The table below lists the elastic constant C11, refractive index, bulk modulus and Poisson's ratio of 9 crystals of space group R-3m that contain nitrogen, all calculated with PBE in the unnamed code.

| crystal | C11 (GPa) | long-wavelength refractive index | bulk modulus (GPa) | Poisson's ratio |
|---|---|---|---|---|
| Y3In2N5 | 303 | 3.011 | 157 | 0.278 |
| ScInN2 | 357 | 3.042 | 179 | 0.264 |
| Sc3In2N5 | 367 | 3.067 | 183 | 0.253 |
| Sc4InN5 | 389 | 3.202 | 191 | 0.225 |
| Sc4GaN5 | 397 | 3.239 | 199 | 0.249 |
| ScGaN2 | 398 | 3.010 | 201 | 0.303 |
| SiGe3Sn2N8 | 417 | 2.740 | 201 | 0.242 |
| ScAlN2 | 450 | 2.825 | 219 | 0.225 |
| Si3Ge3N8 | 563 | 2.479 | 255 | 0.188 |

- Across the table, the Poisson's ratio ranges from 0.188 for Si3Ge3N8 to 0.303 for ScGaN2.
- Moving to entries with a higher Poisson's ratio, one usually finds that the elastic constant C11 is lower.
- Compared with Sc3In2N5, ScGaN2 has a higher Poisson's ratio (0.303 vs. 0.253) and still a higher elastic constant C11 (398 GPa vs. 367 GPa), contrary to the trend.
- The series ScAlN2 0.225, ScGaN2 0.303, ScInN2 0.264 shows no consistent rise or fall of the Poisson's ratio as one element is exchanged for those below it in its group.